For 8 crystals that contain manganese, the elastic constant C12, mean nearest-neighbour distance and elastic constant C11 were calculated with MACE-MPA-0 using MACE 0.3.16, and the table gives the results.

| crystal | structure | C12 (GPa) | mean nearest-neighbour distance (Å) | C11 (GPa) |
|---|---|---|---|---|
| GdMn | CsCl type | 37.46 | 3.063 | 73.76 |
| Mn2InAu | P4/mmm | 97.94 | 2.802 | 84.62 |
| Zr3Mn3Sn2 | P-6m2 | 72.40 | 2.905 | 88.79 |
| Mn2NiHg3 | P4/mmm | 81.85 | 2.816 | 97.76 |
| MnFeNi2 | F-43m | 155.94 | 2.464 | 146.35 |
| MnPt | CsCl type | 208.29 | 2.698 | 174.48 |
| MnFe2Co2NiPdPt | R3m | 102.46 | 2.533 | 260.99 |
| Mn3AlCo4 | Im-3m | 140.65 | 2.483 | 272.61 |

Where the mean nearest-neighbour distance is larger, the elastic constant C12 is usually lower. Compare MnPt with Mn3AlCo4: the mean nearest-neighbour distance is 2.698 Å against 2.483 Å, while the elastic constant C12 is 208.29 GPa against 140.65 GPa, so MnPt has the higher elastic constant C12 despite the larger mean nearest-neighbour distance. The mean nearest-neighbour distance ranges from 2.464 Å for MnFeNi2 to 3.063 Å for GdMn.